## Comparing maximum gap near the Fermi level, maximum atomic spin moment and change in volume per atom across point defects in crystals that contain titanium

We calculated the maximum gap near the Fermi level, maximum atomic spin moment and change in volume per atom of 7 point defects in crystals that contain titanium with PBEsol. The calculations were run in the unnamed plane-wave code. The results are in the table.

```
crystal   crystal structure                                          defect  max. gap near the Fermi level (eV)  max. spin moment of an atom (μB)  change in volume (%)
TiSi2O6                C222                                         4.17% N                                2.77                              0.49                  0.59
Zr3TiO8               P-43m                      Bi-doped, cell of 48 atoms                                1.54                              0.15                  1.98
CaTiGeO5               C2/c                      Ta-doped, cell of 32 atoms                                3.03                              0.27                  1.24
TiO2                   Pbcn                                          25% Ga                                2.21                              0.32                  0.85
TiZnO3                  R-3                      Sb-doped, cell of 40 atoms                                2.51                              0.09                  1.98
PbTiO3                 P4mm  4.17% P, +2% biaxial strain in the (001) plane                                0.65                              0.26                  4.56
ZrTi3O8                  P2                       N-doped, cell of 24 atoms                                1.71                              0.54                  0.98
```

The maximum atomic spin moment and the change in volume per atom tend to move in opposite directions. A crystal with a larger maximum atomic spin moment usually has a smaller change in volume per atom. Compare PbTiO3 with 4.17% P with Sb-doped TiZnO3. The maximum atomic spin moment is larger for PbTiO3 with 4.17% P (0.26 μB) than for Sb-doped TiZnO3 (0.09 μB). But the change in volume per atom of PbTiO3 with 4.17% P (4.56 %) is larger than that of Sb-doped TiZnO3 (1.98 %). The change in volume per atom is largest for PbTiO3 with 4.17% P, at 4.56 %. It is smallest for TiSi2O6 with 4.17% N, at 0.59 %.